The table lists band gaps for 20 crystals that contain strontium, calculated with optB86b-vdW in VASP. All structures were relaxed with PBEsol before these calculations. The mass column is derived from the formula alone.

```
crystal                 band gap (eV)  mean atomic mass (u)
Sr2MgMoO6 (I4/m)                2.297                  39.1
SrCaNb2O6 (P4/mmm)              0.000                  41.0
Sr2ZrTiO6 (I4/m)                2.690                  41.0
Sr2TiRuO6 (I4/m)                0.000                  42.0
Sr4Sc2TaNbO12 (I4/mmm)          1.028                  45.3
SrZnRuO4 (I4mm)                 0.000                  45.4
Sr2NbRuO6 (I4/m)                0.000                  46.5
Sr2CuO3 (Immm)                  0.000                  47.8
Sr2RuSnO6 (I4/m)                0.000                  49.1
Sr2ScTaO6 (P4/mmm)              1.373                  49.7
BaSrZr2O6 (Amm2)                3.319                  50.3
SrSnO3 (Imma)                   1.956                  50.9
SrZrNi4P4 (C2/m)                0.000                  53.8
Ba2Sr2Zr3HfO12 (P4mm)           3.367                  54.7
Sr2HfRuO6 (I4/m)                0.000                  55.1
Ba2Sr2ZrHf3O12 (P4mm)           3.558                  63.4
BaSrHf2O6 (P4/mmm)              3.687                  67.8
Sr3As2 (Fdd2)                   0.760                  82.5
Sr3As2 (P-3m1)                  0.565                  82.5
Sr3As2 (Immm)                   0.000                  82.5
```

Sorting by mean atomic mass gives no recognisable pattern in band gap. Averaged over the 4 crystals that contain barium, band gap is 3.483 eV. Over the remaining crystals it is 0.667 eV.